Calculations with VASP 6.6.1 at the DD-RSH-CAM level furnish the maximum atomic spin moment and maximum gap near the Fermi level of the 10 point defects in crystals that contain oxygen collected in the following table. The crystal structures had previously been relaxed with r2SCAN.

| crystal | crystal structure | defect | max. spin moment of an atom (μB) | max. gap near the Fermi level (eV) |
|---|---|---|---|---|
| LaGaO3 | R-3c | 4.17% P | 0.3 | 2.14 |
| ZnO | wurtzite | Pt-doped, cell of 36 atoms | 1.4 | 2.81 |
| MgO2 | Pa-3 | 12.5% B | 0.3 | 4.23 |
| Ba2TaBiO6 | R-3 | Ta-on-Ba antisite, cell of 40 atoms | 0.5 | 1.82 |
| InGaZnO4 | R3m | Sr-doped, cell of 28 atoms | 0.1 | 3.24 |
| BiFeO3 | R3c | Cr-doped, cell of 30 atoms | 4.4 | 4.03 |
| NbInO4 | P2/c | Zn-doped, cell of 24 atoms | 0.4 | 4.21 |
| La3SO3 | R-3 | As-doped, cell of 28 atoms | 0.0 | 0.77 |
| Al2O3 | R-3c | Li-doped, cell of 40 atoms | 0.5 | 6.78 |
| ZnSiO3 | R-3 | In-doped, cell of 40 atoms | 0.2 | 5.36 |

At 4.4 μB, the maximum atomic spin moment of Cr-doped BiFeO3 is the largest in the table, whereas that of As-doped La3SO3, at 0.0 μB, is the smallest. Knowing the maximum atomic spin moment of a crystal in this set would tell one little about its maximum gap near the Fermi level.